# Crystals that contain iodine: mean nearest-neighbour distance and band gap

The following table gives the mean nearest-neighbour distance and band gap of 11 crystals that contain iodine. The values are results of optB88-vdW calculations carried out in SIESTA. Only the mean atomic mass is not a computed value. It is given by the formula of each crystal.

| crystal | structure | mean nearest-neighbour distance (Å) | mean atomic mass (u) | band gap (eV) |
|---|---|---|---|---|
| AuPTeI | Pmc2_1 | 2.70 | 120.6 | 0.0 |
| Ni2SI2O | Pmm2 | 2.37 | 69.9 | 0.0 |
| AuP2I | Pmma | 2.52 | 96.5 | 0.0 |
| InTeI | P2_1/c | 2.94 | 123.1 | 0.8 |
| Mg4PI5 | P-62m | 2.70 | 76.3 | 1.2 |
| Ge3SnI8 | P3m1 | 3.11 | 112.6 | 1.8 |
| LuScI2O2 | P4mm | 2.53 | 84.3 | 1.9 |
| Ca3SnI8 | P3m1 | 3.17 | 104.5 | 2.3 |
| K2MgI4 | I4/mmm | 3.03 | 87.2 | 2.3 |
| Li2AgI3 | Cmc2_1 | 2.79 | 83.7 | 3.1 |
| KI | rock salt | 3.49 | 83.0 | 4.1 |

The mean nearest-neighbour distance ranges from 2.37 Å for Ni2SI2O to 3.49 Å for KI. The mean nearest-neighbour distance and the band gap broadly go together: crystals whose mean nearest-neighbour distance is larger mostly have a larger band gap.

The tendency fails for InTeI relative to LuScI2O2: the mean nearest-neighbour distance is larger for InTeI (2.94 Å, as against 2.53 Å), whereas the band gap is smaller (0.8 eV, as against 1.9 eV). With nearly equal mean nearest-neighbour distance, 2.52 Å for AuP2I and 2.53 Å for LuScI2O2, the two crystals differ clearly in band gap: 0.0 eV against 1.9 eV.